### Summary of minimum optical phonon frequency, maximum zone-centre phonon frequency without LO shift and mean nearest-neighbour distance for crystals of space group P4/mmm that contain selenium

The table below gives the calculated minimum optical phonon frequency, maximum zone-centre phonon frequency without LO shift and mean nearest-neighbour distance of 16 crystals of space group P4/mmm that contain selenium, obtained with PBEsol in VASP 6.6.1.

```
crystal    min. optical phonon at Γ (cm⁻¹)  max. phonon at Γ, no LO shift (cm⁻¹)  mean nearest-neighbour distance (Å)
ZrPbSeO2                              -194                                   411                                2.370
LiAuSe                                 -86                                   303                                2.492
CaPd5Se                                 88                                   238                                2.610
TlPd5Se                                 86                                   212                                2.613
SrMgSe2                                -48                                   208                                2.952
K4SrSe2I2                              -63                                   207                                3.183
Ge4TeSe2S                             -116                                   187                                2.721
ZnPbSeS                               -135                                   185                                2.793
Pb4TeSe2S                              -47                                   183                                2.998
TeSe3                                   59                                   167                                2.868
MgPbSeS                               -127                                   163                                2.847
CdPbSeS                                -46                                   142                                2.871
CdSnTeSe                               -41                                   141                                2.964
SbSe3                                   40                                   119                                2.811
Sn4Te3Se                               -49                                   118                                3.061
SnPbTeSe                               -71                                   100                                3.100
```

Of these crystals, K4SrSe2I2 has the largest mean nearest-neighbour distance, at 3.183 Å, whilst ZrPbSeO2 has the smallest mean nearest-neighbour distance, at 2.370 Å. In most cases a crystal with a larger mean nearest-neighbour distance has a lower maximum zone-centre phonon frequency without LO shift. The tendency does not hold for K4SrSe2I2 against SbSe3: the mean nearest-neighbour distance is larger for K4SrSe2I2 (3.183 Å against 2.811 Å), whereas its maximum zone-centre phonon frequency without LO shift is higher (207 cm⁻¹ against 119 cm⁻¹). Negative entries in the phonon table are imaginary frequencies. They show that the structure is not stable as it stands.